## Table of maximum gap near the Fermi level, distance to the site's neighbours and change in volume per atom for point defects in crystals that contain magnesium

For 11 point defects in crystals that contain magnesium, the maximum gap near the Fermi level, distance to the site's neighbours and change in volume per atom were calculated with HSE06, using VASP, and the results are collected in the following table.

```
crystal   crystal structure                                                                 defect  max. gap near the Fermi level (eV)  mean distance to neighbours (Å)  change in volume (%)
Mg8SiGe3              Pm-3m                                             Bi-doped, cell of 24 atoms                                0.22                            2.946                   2.9
MgSe               wurtzite                                             Bi-doped, cell of 72 atoms                                1.37                            2.834                   1.0
MgTe                    R3m                                             Cl-doped, cell of 24 atoms                                2.40                            2.695                  -1.0
MgGeO3                  R-3                                                                16.7% S                                4.53                            2.518                  21.2
MgZnSe2                  Cm  Al-doped, +0.8% biaxial strain in the (10-10) plane, cell of 32 atoms                                2.40                            2.464                   1.0
Mg3BN3               P4/mmm                                              P-doped, cell of 56 atoms                                0.68                            2.365                   3.7
MgAl2O4              spinel                                                               12.5% Se                                3.62                            2.341                  11.8
Mg2C           antifluorite                                             Ga-doped, cell of 24 atoms                                1.30                            2.276                  -1.0
MgO               rock salt                                             Na-doped, cell of 32 atoms                                6.42                            2.216                   1.7
Mg2C3                  Pnnm                                                                8.33% O                                2.38                            1.955                   1.1
Mg2PN3               Cmc2_1                                                                 25% As                                4.81                            1.779                   2.8
```

A mean change in volume per atom of 11.6 % is found for the 3 crystals that contain oxygen, compared with 1.3 % for the rest. In this table, the maximum gap near the Fermi level and the change in volume per atom show no clear relation.